Table of defect formation energy, maximum shift of a host atom and outward shift of the neighbours for point defects in crystals that contain titanium

Each of the 18 point defects in crystals that contain titanium in this table has its defect formation energy, maximum shift of a host atom and outward shift of the neighbours given, calculated with MACE-MPA-0 in MACE.

| crystal | crystal structure | defect | defect formation energy (eV) | max. shift of a host atom (Å) | mean outward shift of neighbours (Å) |
|---|---|---|---|---|---|
| HfTiPb2O6 | P4mm | O vacancy (next to 1 Hf), cell of 29 atoms | 5.280 | 0.225 | 0.222 |
| ZrTi2N3 | I4/mmm | Ti-on-Zr antisite, cell of 30 atoms | -0.121 | 0.072 | -0.071 |
| Ti2NiMo | Heusler | Ti-on-Mo antisite, cell of 32 atoms | 0.854 | 0.042 | 0.042 |
| Ti2AlCu | Pmmm | Cu vacancy, cell of 31 atoms | 1.902 | 0.079 | 0.014 |
| Ba2TiSnO6 | Amm2 | O vacancy (next to 1 Ti), cell of 29 atoms | 4.127 | 0.368 | 0.366 |
| HfTi3O8 | C2/m | Hf-on-Ti antisite (site 1 of 2), cell of 36 atoms | -1.499 | 0.159 | 0.081 |
| TiNbN2 | P-6m2 | Nb-on-Ti antisite, cell of 36 atoms | 1.227 | 0.029 | 0.028 |
| TiNbCN | P4/mmm | N vacancy, cell of 31 atoms | 2.284 | 0.129 | 0.098 |
| Sr2TiSnO6 | C2/m | Sr vacancy, cell of 29 atoms | 8.262 | 0.223 | 0.094 |
| Ti4GaBiC2 | P-6m2 | Ga-on-C antisite, cell of 32 atoms | 3.366 | 0.286 | 0.251 |
| TiTaSi4 | F222 | Si vacancy (next to 9 Si, 2 Ta and 3 Ti), cell of 35 atoms | 2.016 | 0.096 | -0.024 |
| Hf2Ti2CN3 | Pmm2 | Hf vacancy (site 1 of 2), cell of 31 atoms | 4.484 | 0.110 | 0.048 |
| TiTaAl3Co3 | P-4m2 | Ti-on-Ta antisite, cell of 32 atoms | -0.676 | 0.024 | -0.014 |
| Zr2HfTiO8 | I-42m | Ti-on-Zr antisite, cell of 48 atoms | 1.312 | 0.174 | -0.174 |
| TiSiO4 | P-6m2 | O vacancy (next to 2 Si), cell of 35 atoms | 5.489 | 0.406 | -0.406 |
| Ti | hcp | Ti vacancy, cell of 35 atoms | 2.253 | 0.064 | -0.012 |
| Ti3NbO8 | P2/m | O vacancy (site 3 of 4), cell of 23 atoms | 5.236 | 0.296 | 0.231 |
| TiRu | CsCl type | Ti vacancy, cell of 31 atoms | 1.970 | 0.077 | 0.015 |

- The defect formation energy ranges from -1.499 eV for the Hf-on-Ti antisite in HfTi3O8 up to 8.262 eV for the Sr vacancy in Sr2TiSnO6.
- Crystals with a higher defect formation energy mostly have a larger maximum shift of a host atom too.
- The Hf-on-Ti antisite in HfTi3O8 and the Ti vacancy in Ti are one counterexample. The defect formation energy of the Ti vacancy in Ti (2.253 eV) is higher than that of the Hf-on-Ti antisite in HfTi3O8 (-1.499 eV), but the maximum shift of a host atom of the Ti vacancy in Ti (0.064 Å) is smaller than that of the Hf-on-Ti antisite in HfTi3O8 (0.159 Å).
- Of the crystals here, 7 contain oxygen. The defect formation energy averages 4.030 eV among them and 1.778 eV among the rest.

Neutral defects only, with atoms exchanged with the pure elements.